Calculated lattice parameter b, volume per atom and lattice parameter c of crystals of space group C2/c that contain nitrogen

For 7 crystals of space group C2/c that contain nitrogen, the lattice parameter b, volume per atom and lattice parameter c were calculated with LDA in SIESTA and are given below.

\begin{tabular}{lrrr}
\hline
crystal & b (Å) & volume per atom (Å³) & c (Å) \\
\hline
ZrTi2N3 & 9.17 & 10.060 & 5.28 \\
TiTaNbN3 & 9.13 & 9.982 & 5.26 \\
Sc2GaN3 & 9.31 & 10.451 & 5.36 \\
Sc2InN3 & 9.55 & 11.427 & 5.54 \\
HfTi2N3 & 9.12 & 9.901 & 5.26 \\
Sc2AlN3 & 9.20 & 10.081 & 5.28 \\
ZrTaNbN3 & 9.28 & 10.807 & 5.38 \\
\hline
\end{tabular}

Where the lattice parameter c is larger, the volume per atom is usually larger too. Within one group, the lattice parameter c rises with each heavier member of the series Sc2AlN3 5.28 Å, Sc2GaN3 5.36 Å, Sc2InN3 5.54 Å. The mean lattice parameter c is 5.27 Å for the 3 crystals that contain titanium and 5.39 Å for all others. Slightly too small volumes, and hence slightly too high densities, are usual for LDA.